Worked example: net spin moment per atom, surface energy, work function and density of states near the Fermi level of films that contain cobalt

Here 11 films that contain cobalt are compared by their net spin moment per atom, surface energy, work function and density of states near the Fermi level, each value calculated with PBEsol as implemented in VASP.

| crystal | crystal structure | film | net moment per atom (μB) | surface energy (J/m²) | work function (eV) | DOS within 0.2 eV of the Fermi level (states/eV per atom) |
|---|---|---|---|---|---|---|
| Fe2Co(100) | Fmmm | 4.2 Å | 2.454 | 2.97 | 3.97 | 1.431 |
| CoNiCu(110) | I4mm | 3.5 Å | 0.794 | 2.37 | 4.88 | 1.073 |
| CoRh(100) | C2/m | 16.6 Å | 1.127 | 2.36 | 5.16 | 1.400 |
| Co2Pd(100) | Immm | 6.5 Å | 1.367 | 2.32 | 4.49 | 1.065 |
| CoCu(001) | P2/m | 12.1 Å | 0.797 | 2.02 | 5.03 | 0.916 |
| MnCoNiPd(110) | Pmm2 | 6.3 Å | 1.626 | 1.95 | 4.86 | 0.955 |
| Co2AgIr(110) | Pmmm | 8.5 Å | 0.998 | 1.94 | 5.10 | 1.297 |
| FeCo2(001) | Cmcm | 10.2 Å | 1.909 | 2.39 | 5.09 | 1.078 |
| Co3Mo(111) | Cu3Au type | 6.1 Å | 0.346 | 2.94 | 5.15 | 1.317 |
| FeCo3(111) | Cu3Au type | 8.0 Å | 1.852 | 2.51 | 5.16 | 1.020 |
| CdCoAs(100) | P4/nmm | 4.0 Å | 0.239 | 0.87 | 4.52 | 0.944 |

Plotted against each other, density of states near the Fermi level and work function would show no clear trend in this table.